The maximum atomic spin moment and density of states near the Fermi level of point defects in crystals that contain vanadium

For 7 point defects in crystals that contain vanadium, the maximum atomic spin moment and density of states near the Fermi level were calculated with PBE using CP2K, and the results are collected in the following table. Before these calculations, the structures had been relaxed with PBE+D3(BJ).

<table>
<tr><th>crystal</th><th>crystal structure</th><th>defect</th><th>max. spin moment of an atom (μB)</th><th>DOS within 0.4 eV of the Fermi level (states/eV per atom)</th></tr>
<tr><td>NbVW2S8</td><td>Pmm2</td><td>S vacancy (site 4 of 4), cell of 23 atoms</td><td>0.00</td><td>0.23</td></tr>
<tr><td>VWSe2S2</td><td>P3m1</td><td>Se-on-S antisite (next to 3 V), cell of 24 atoms</td><td>1.04</td><td>0.26</td></tr>
<tr><td>VWS4</td><td>P-6m2</td><td>H interstitial, cell of 25 atoms</td><td>0.27</td><td>0.27</td></tr>
<tr><td>VReS4</td><td>P-6m2</td><td>25% Sb</td><td>0.63</td><td>0.40</td></tr>
<tr><td>VWMo2Se8</td><td>P-6m2</td><td>Mo vacancy, cell of 35 atoms</td><td>1.11</td><td>0.41</td></tr>
<tr><td>TaVSe4</td><td>P-6m2</td><td>V-on-Ta antisite, −0.8% biaxial strain in the (0001) plane, cell of 24 atoms</td><td>1.39</td><td>0.50</td></tr>
<tr><td>NbVSe4</td><td>P-6m2</td><td>Nb vacancy, cell of 23 atoms</td><td>1.07</td><td>0.51</td></tr>
</table>

Crystals with a larger maximum atomic spin moment tend to have a higher density of states near the Fermi level as well, although the relation is not strict. Not every pair follows this rule. With 1.04 μB against 0.27 μB, the Se-on-S antisite in VWSe2S2 has a larger maximum atomic spin moment than the H interstitial in VWS4, but its density of states near the Fermi level is lower: 0.26 states/eV per atom compared with 0.27 states/eV per atom.